This table gives calculated density and lattice parameter b for 6 crystals of space group P2/m that contain nitrogen. The calculations used PBEsol and were run in SIESTA. The mean atomic mass comes straight from the formula, not from the calculations.

| crystal | density (g/cm³) | b (Å) | mean atomic mass (u) |
|---|---|---|---|
| ZrHf2TiN4 | 10.322 | 3.158 | 69.0 |
| Mg3Zn3N4 | 4.512 | 3.426 | 32.5 |
| Sr3Mg3N4 | 3.573 | 3.911 | 39.2 |
| Nb2Mo2CN3 | 8.748 | 2.941 | 54.0 |
| Zr2TiN3 | 6.785 | 3.154 | 45.4 |
| Y2ScGaN4 | 5.804 | 3.266 | 43.6 |

By lattice parameter b, Sr3Mg3N4 comes out on top with 3.911 Å and Nb2Mo2CN3 at the bottom with 2.941 Å. Ordering the crystals by rising lattice parameter b puts them roughly in order of falling density. ZrHf2TiN4 and Nb2Mo2CN3 go against this. ZrHf2TiN4 has the larger lattice parameter b (3.158 Å against 2.941 Å), yet its density is higher (10.322 g/cm³ against 8.748 g/cm³). ZrHf2TiN4 and Zr2TiN3 have nearly the same lattice parameter b (3.158 Å and 3.154 Å) but clearly different density (10.322 g/cm³ and 6.785 g/cm³).